Values of density, band gap and mean nearest-neighbour distance for 10 crystals of space group Fm-3m that contain germanium are given below. They were computed with GPAW using PBEsol. The mean atomic mass listed for each crystal follows directly from its formula.

```
crystal	density (g/cm³)	band gap (eV)	mean nearest-neighbour distance (Å)	mean atomic mass (u)
Ge3Sn	6.876	0.00	2.9775	84.15
In3Ge	7.322	0.00	3.1319	104.27
Rb2GeF6	3.845	6.15	2.0906	39.73
Cs2GeF6	4.203	6.24	2.1280	50.27
HgGeH6	4.842	0.00	1.7489	34.91
Cd3Ge	8.204	0.00	2.9979	102.47
HfTiGe2O6	6.277	1.67	2.1070	46.76
Cs2GeSnI6	4.712	0.18	3.2002	121.86
K2GeF6	3.196	6.14	2.0619	29.42
Fe3Ge	8.816	0.00	2.4492	60.04
```

Band gap increases at every step down the group in the series K2GeF6 6.14 eV, Rb2GeF6 6.15 eV, Cs2GeF6 6.24 eV. A larger band gap mostly goes with a lower density. Cs2GeF6 departs from the tendency relative to K2GeF6: band gap 6.24 eV against 6.14 eV, density 4.203 g/cm³ against 3.196 g/cm³. Its density is thus higher although its band gap is larger. Crystals that contain fluorine (3 entries) have a mean band gap of 6.18 eV, the others one of 0.26 eV.